Listed below are the Fermi velocity, minimum optical phonon frequency, maximum zone-centre phonon frequency without LO shift and formation energy of 11 crystals of space group P-6m2. All values are calculated, with PBE as the method and VASP 6.6.1 as the program.

```
crystal  mean Fermi velocity (×10⁵ m/s)  min. optical phonon at Γ (cm⁻¹)  max. phonon at Γ, no LO shift (cm⁻¹)  formation energy (eV/atom)
HfWSi2                             4.32                           106.75                                391.32                      -0.219
OsBC                               5.31                          -217.03                               1189.35                       0.817
AgSn3                              9.58                            24.51                                116.77                       0.061
NiRu3                              4.07                           124.92                                268.02                       0.060
ZnCuO2                             2.83                           138.83                                426.90                      -0.887
ZrNbN2                             4.17                           155.24                                626.40                      -1.407
ZrWC2                              4.88                           160.06                                726.05                      -0.430
CuRu3                              4.99                            99.02                                279.13                       0.111
RhRu3                              5.18                           122.76                                258.06                      -0.002
Cd2BiCl                            4.77                           -35.24                                130.43                      -0.297
Ta2SeC                             2.91                           133.51                                530.60                      -0.410
```

On the whole, Fermi velocity and formation energy move in the same direction across the table, although individual crystals depart from this. The comparison of ZrWC2 with NiRu3 runs against this tendency. Although the Fermi velocity of ZrWC2 is higher, at 4.88 ×10⁵ m/s compared with 4.07 ×10⁵ m/s, its formation energy of -0.430 eV/atom is lower than the 0.060 eV/atom of NiRu3. The highest Fermi velocity in the table belongs to AgSn3 (9.58 ×10⁵ m/s), the lowest to ZnCuO2 (2.83 ×10⁵ m/s).

As is customary, imaginary phonon frequencies are reported in the table as negative numbers. Their occurrence indicates that this form of the structure is not stable.